Density and volume per atom of crystals of space group P6_3/m

We ran PET-OMat-S calculations in UPET 0.3.1 for 15 crystals of space group P6_3/m. The table gives the resulting density and volume per atom for each of them.

```
crystal   density (g/cm³)  volume per atom (Å³)
Si3As4               3.57                  25.5
LaCl3                3.73                  27.3
Si3Sb4               4.11                  33.0
Sr3CrN3              4.17                  20.3
Ge3As4               4.45                  27.6
AcCl3                4.66                  29.7
Ti3Se4               5.00                  21.8
Ge3N4                5.12                  12.7
Sn3Sb4               5.14                  38.9
LaI3                 5.21                  41.4
AcBr3                5.59                  34.6
Sn3N4                5.71                  17.1
TlFe3S3              5.80                  19.2
TlFe3Se3             6.62                  21.8
TlFe3Te3             7.39                  24.2
```

The largest volume per atom in the table belongs to LaI3, with 41.4 Å³, and the smallest to Ge3N4, with 12.7 Å³. For these crystals, the volume per atom and the density appear to be unrelated. Density equals mean atomic mass over volume per atom. If the mass is given in u and the volume in Å³, a factor of 1.6605 converts the ratio to g/cm³. Averaged over the 3 crystals that contain nitrogen, the volume per atom is 16.7 Å³. For the remaining crystals the mean is 28.8 Å³.